# Poisson's ratio, Debye temperature and effective electron mass in a set of crystals that contain magnesium

We calculated the Poisson's ratio, Debye temperature and effective electron mass of 9 crystals that contain magnesium with PBE, using SIESTA. The results are summarized in the table.

| crystal | structure | Poisson's ratio | elastic Debye temperature (K) | electron mass (mₑ) |
|---|---|---|---|---|
| MgGeN2 | R-3m | 0.178 | 803.2 | 0.38 |
| MgZnO2 | R-3m | 0.260 | 677.7 | 0.26 |
| Mg2SiSnO6 | R3 | 0.249 | 664.4 | 0.35 |
| Mg4SiSnO8 | F-43m | 0.274 | 647.8 | 0.31 |
| MgZnRh4O8 | F-43m | 0.365 | 415.9 | 0.59 |
| Mg4As2BrCl | P2/m | 0.311 | 292.9 | 0.28 |
| MgZn2CdS4 | P3m1 | 0.341 | 279.8 | 0.18 |
| MgSe | wurtzite | 0.332 | 262.6 | 0.19 |
| Mg4TeSe3 | P-43m | 0.340 | 231.4 | 0.20 |

- As a rule, the Debye temperature is higher where the effective electron mass is larger, though the trend is not strict.
- For MgZnRh4O8 and MgZnO2, the relation is reversed. The effective electron mass of MgZnRh4O8 is larger (0.59 mₑ against 0.26 mₑ), but its Debye temperature is lower (415.9 K against 677.7 K).
- Mg4TeSe3 and MgZn2CdS4 also run against the tendency: Mg4TeSe3 has the larger effective electron mass (0.20 mₑ against 0.18 mₑ), yet its Debye temperature is lower (231.4 K against 279.8 K).